Below are calculated density of states near the Fermi level and distance to the site's neighbours for 11 point defects in crystals that contain platinum. Method: r2SCAN, program: unnamed code.

| crystal | crystal structure | defect | DOS within 0.4 eV of the Fermi level (states/eV per atom) | mean distance to neighbours (Å) |
|---|---|---|---|---|
| PtSi | Pnma | 6.25% Zr | 0.281 | 2.767 |
| V3Pt | Pm-3n | 8.33% Hf | 1.067 | 2.856 |
| AlPt3 | Cu3Au type | Ge-doped, cell of 32 atoms | 0.553 | 2.775 |
| Pt2Si | P-62m | 5.56% Ni | 0.201 | 2.736 |
| VPt3 | I4/mmm | 6.67% Au | 0.792 | 2.787 |
| PtSn3P2 | P1 | 8.33% Ge | 0.179 | 2.591 |
| AlPt2 | Pnma | 6.25% Pd | 0.338 | 2.797 |
| TiPt3Si4 | Pm | Ge-doped, cell of 32 atoms | 0.441 | 2.665 |
| NiPt3 | Cu3Au type | Ru-doped, cell of 32 atoms | 1.140 | 2.737 |
| CoPtSiGe | Pm | 12.5% Ga | 0.264 | 2.597 |
| CuPtAsS2 | Cmc2_1 | Sb-doped, cell of 30 atoms | 0.211 | 2.652 |

Of all the crystals here, PtSn3P2 with 8.33% Ge has the smallest distance to the site's neighbours, 2.591 Å, and V3Pt with 8.33% Hf the largest, 2.856 Å. There is a rough trend. A higher density of states near the Fermi level usually comes with a larger distance to the site's neighbours.

Compare Ru-doped NiPt3 and AlPt2 with 6.25% Pd: Ru-doped NiPt3 has a density of states near the Fermi level of 1.140 states/eV per atom and AlPt2 with 6.25% Pd one of 0.338 states/eV per atom, so Ru-doped NiPt3 has the higher density of states near the Fermi level. Its distance to the site's neighbours is smaller, though: 2.737 Å for Ru-doped NiPt3, 2.797 Å for AlPt2 with 6.25% Pd. Ge-doped TiPt3Si4 and PtSi with 6.25% Zr are another exception: Ge-doped TiPt3Si4 has the higher density of states near the Fermi level (0.441 states/eV per atom against 0.281 states/eV per atom), yet its distance to the site's neighbours is smaller (2.665 Å against 2.767 Å).